Calculations were carried out with PySCF 2.15.1 at the PW91 level for 6 crystals of space group Pm. The band gaps obtained are listed below. All structures had been relaxed previously, using PBEsol. The mean atomic mass was determined from the formula of each crystal, not from the calculations. Band gaps obtained with PW91 usually fall below the measured values. Such calculations leave open whether all of these crystals can be produced, and some of them exist only on paper.

```
crystal       band gap (eV)  mean atomic mass (u)
Bi2SbAs                 0.0                 153.7
Cd4Te2SeS               0.2                 102.0
K2Ag4IBrCl4             2.0                  71.5
Cs2Ag4IBrCl4            2.2                  87.2
CsKAg4IBrCl4            2.2                  79.3
GaAl3N4                 3.7                  25.8
```

A tendency is observed for the mean atomic mass to be lower where the band gap is larger. Not every pair fits. For Cs2Ag4IBrCl4 the band gap is 2.2 eV and the mean atomic mass is 87.2 u. For K2Ag4IBrCl4 they are 2.0 eV and 71.5 u. The mean atomic mass of Cs2Ag4IBrCl4 is higher, although its band gap is larger. Among the crystals listed, the band gap is largest for GaAl3N4, at 3.7 eV, and smallest for Bi2SbAs, at 0.0 eV.